Below you'll find band gaps for 9 crystals that contain hafnium. These are calculated values. I used the unnamed code with r2SCAN+D3(BJ). I didn't relax the structures with the method used here. They had been relaxed with PBEsol beforehand. I didn't calculate the mean atomic mass. It's taken from the formula of each crystal.

| crystal | structure | mean atomic mass (u) | band gap (eV) |
|---|---|---|---|
| Zr4HfO10 | R-3m | 46.9 | 3.96 |
| HfSi3Ge2N8 | Pm | 37.1 | 3.15 |
| HfTi3O8 | Cm | 37.5 | 2.70 |
| ZrHfSi3GeN8 | Pm | 38.5 | 2.62 |
| Zr2HfSi3N8 | Pm | 39.8 | 2.39 |
| Hf3N4 | Fd-3m | 84.5 | 1.27 |
| HfTi3S8 | Cm | 48.2 | 0.38 |
| Hf2Pd | I4/mmm | 154.5 | 0.00 |
| ErHf | WC type | 172.9 | 0.00 |

Of these crystals, 3 contain zirconium. Their mean band gap is 2.99 eV, against 1.25 eV for the rest. Crystals with a larger band gap mostly have a lower mean atomic mass. It's a tendency, not a rule. The trend breaks for Zr4HfO10 and HfTi3O8. Their band gaps are 3.96 eV and 2.70 eV, their mean atomic masses 46.9 u and 37.5 u. So Zr4HfO10 has the larger band gap but a higher mean atomic mass.